The table below gives the elastic constant C13, heat capacity at 300 K and Grüneisen parameter of 7 crystals that contain tellurium, all calculated with PBEsol in VASP 6.6.1.

```
crystal            C13 (GPa)  isobaric heat capacity at 300 K (J/(K·mol of atoms))  Grüneisen parameter at 300 K
InSbTe2 (R-3m)          32.3                                                  25.3                           1.7
ZnHg2Te3 (P3m1)         29.3                                                  24.5                           0.6
HfSnTe4 (I-4)           13.4                                                  24.4                           0.4
MgCd2Te2Se (P3m1)       28.2                                                  24.1                           0.4
Al2CdTe4 (I-4)          25.0                                                  23.6                           0.6
ZnBeCdTe3 (P3m1)        30.4                                                  23.4                           0.7
MgCd2Te3 (P3m1)         27.1                                                  24.1                           0.4
```

The elastic constant C13 ranges from 13.4 GPa for HfSnTe4 to 32.3 GPa for InSbTe2. As a rule, though not without exceptions, the crystals whose Grüneisen parameter is larger also have the higher elastic constant C13. Compared with MgCd2Te2Se, Al2CdTe4 has the larger Grüneisen parameter (0.6 against 0.4) and yet the lower elastic constant C13 (25.0 GPa against 28.2 GPa).